# Results for crystals that contain caesium: band gaps

For 8 crystals that contain caesium, the table gives the band gaps as calculated with PBE+D3(BJ) in CP2K. The geometries come from an earlier relaxation with PBE. The column of mean atomic mass is derived from the formula rather than calculated.

| crystal | mean atomic mass (u) | band gap (eV) |
|---|---|---|
| Cs2La2Sb2O (Imm2) | 115 | 0.0 |
| Cs3La3Si2I4 (Cc) | 115 | 0.6 |
| CsKSnCl6 (F-43m) | 56 | 2.5 |
| CsH (CsCl type) | 67 | 2.5 |
| CsBiF6 (R-3) | 57 | 2.7 |
| CsLiTeO4 (I-4) | 47 | 2.9 |
| CsGaS2 (C2/c) | 67 | 3.0 |
| CsK3Cl4 (R-3m) | 49 | 4.9 |

Where the band gap is larger, the mean atomic mass is mostly lower. The tendency does not hold for CsGaS2 and CsKSnCl6: the band gap of CsGaS2 is larger (3.0 eV against 2.5 eV), but its mean atomic mass, 67 u, is higher than that of CsKSnCl6, 56 u.